We calculated the volume per atom, density and minimum direct gap of 16 crystals that contain phosphorus with PBE, using GPAW 26.7.0, and the results are listed below. We list the mean atomic mass for reference. It is obtained from the formula alone.

| crystal | structure | volume per atom (Å³) | density (g/cm³) | minimum direct gap (eV) | mean atomic mass (u) |
|---|---|---|---|---|---|
| Ga3AsP2 | Cc | 22.1 | 4.3 | 1.00 | 58 |
| MgZnPI | P3m1 | 29.4 | 3.5 | 0.85 | 62 |
| KGe2BiP4 | I-4 | 24.6 | 4.4 | 0.51 | 65 |
| B2PN | R3m | 8.9 | 3.1 | 1.34 | 17 |
| AlIn3P4 | Pmm2 | 24.8 | 4.1 | 0.98 | 62 |
| AlP | Pa-3 | 19.1 | 2.5 | 1.07 | 29 |
| Li3P | P6_3/mmc | 14.8 | 1.5 | 2.14 | 13 |
| Al3InP4 | P3m1 | 22.2 | 3.0 | 1.65 | 40 |
| Al4SbAs2P | Amm2 | 24.4 | 3.5 | 0.72 | 51 |
| Li2P3 | C2/m | 19.2 | 1.8 | 0.88 | 21 |
| B2SbP | P3m1 | 14.9 | 4.9 | 1.14 | 44 |
| CsBa2PCl2 | P-6m2 | 38.1 | 3.7 | 1.26 | 85 |
| K4ZnAsP | R3m | 36.1 | 2.2 | 0.89 | 47 |
| Al2InP3 | Cmc2_1 | 22.5 | 3.2 | 1.88 | 44 |
| KPS3 | C2/m | 28.9 | 1.9 | 1.85 | 33 |
| CdGePN | P3m1 | 18.7 | 5.1 | 0.36 | 58 |

On the whole, a higher mean atomic mass goes with a larger volume per atom in this table. Expect some exceptions. An example that breaks the pattern: CdGePN (mean atomic mass 58 u, volume per atom 18.7 Å³) and KPS3 (mean atomic mass 33 u, volume per atom 28.9 Å³). Although the mean atomic mass of CdGePN is higher, its volume per atom is smaller. Likewise, KGe2BiP4 and K4ZnAsP do not follow the pattern. Although the mean atomic mass of KGe2BiP4 (65 u) is higher than that of K4ZnAsP (47 u), the volume per atom of KGe2BiP4 (24.6 Å³) is smaller than that of K4ZnAsP (36.1 Å³). CsBa2PCl2 comes out on top in volume per atom, at 38.1 Å³, while B2PN sits at the bottom with 8.9 Å³. Taking only the 3 crystals that contain potassium, the mean volume per atom comes to 29.9 Å³. The rest of the table gives 21.5 Å³.